Here are 11 crystals that contain sulfur, with their Debye temperature and formation energy as calculated with optB88-vdW using CP2K 2026.2.

| crystal | structure | elastic Debye temperature (K) | formation energy (eV/atom) |
|---|---|---|---|
| Cd4Te3S | Pm-3m | 209.1 | −0.40 |
| SnPbTeS | P4/mmm | 211.1 | −0.42 |
| CsBiS2 | R-3m | 214.2 | −0.94 |
| LaTlS2 | R-3m | 215.5 | −1.73 |
| La2CdS4 | spinel | 223.1 | −1.85 |
| Zn3HgSeS3 | P3m1 | 246.3 | −0.72 |
| Ga2CdS4 | spinel | 280.7 | −0.76 |
| PtS2 | Pa-3 | 302.8 | −0.33 |
| GeS | rock salt | 401.0 | −0.43 |
| ZrSiS | P4/nmm | 544.3 | −1.36 |
| LiAlS2 | R-3m | 569.8 | −1.49 |

LiAlS2 tops the list for Debye temperature with 569.8 K, while Cd4Te3S comes last with 209.1 K. Knowing the Debye temperature of a crystal here says little about its formation energy.